## Calculated density and mean nearest-neighbour distance for crystals that contain vanadium

Here are 14 crystals that contain vanadium. The columns show density and mean nearest-neighbour distance. These are calculated values. The method is PET-OMat-S, and the program is UPET. The atomic mass values are not results of the calculations. They follow from the composition in the formula.

| crystal | structure | mean atomic mass (u) | density (g/cm³) | mean nearest-neighbour distance (Å) |
|---|---|---|---|---|
| V4WMoO16 | C2 | 33.6 | 4.142 | 1.7597 |
| VFeO4 | Cmcm | 28.5 | 3.799 | 1.7823 |
| ScVO4 | I4_1/a | 26.6 | 4.084 | 1.8356 |
| ZrHfV2H8 | R-3m | 31.6 | 6.821 | 1.8830 |
| VAlC2 | P6_3mc | 25.5 | 3.581 | 1.9145 |
| VCoB2 | I-4m2 | 32.9 | 6.447 | 1.9739 |
| VCrN2 | P6_3/mmc | 32.7 | 6.473 | 2.0450 |
| Sr2VCrO6 | P4/mmm | 37.4 | 5.216 | 2.0758 |
| VAuGeC | R3m | 83.1 | 8.070 | 2.0768 |
| ZrHf2V2O10 | R3m | 47.3 | 7.616 | 2.1130 |
| VCoNiSi3 | R3m | 42.1 | 5.294 | 2.3314 |
| V6AlSb | Pm-3 | 56.8 | 6.481 | 2.4279 |
| HfVCoSi2 | I-4m2 | 68.9 | 7.899 | 2.4450 |
| VMoSi2Ge2 | F222 | 58.1 | 6.778 | 2.5397 |

The mean atomic mass and the density tend to rise together. A higher mean atomic mass usually comes with a higher density. Some crystals may not follow. VCoNiSi3 and ZrHfV2H8 break this trend. VCoNiSi3 has the higher mean atomic mass of the two, 42.1 u against 31.6 u. Yet its density is lower: 5.294 g/cm³ against 6.821 g/cm³. VCoNiSi3 is the less dense crystal, although its atoms are heavier. The volume per atom settles it. It is 13.2 Å³ for VCoNiSi3 and 7.7 Å³ for ZrHfV2H8. Density equals mean atomic mass over volume per atom. The larger volume outweighs the larger mass. Among these crystals, VAuGeC has the highest density. VAlC2 has the lowest one. Split the table into two groups. The 3 crystals that contain hafnium have a mean density of 7.445 g/cm³. The rest average 5.488 g/cm³.

Some crystals in this list exist only on paper. Whether the others can all be made is not shown by these calculations.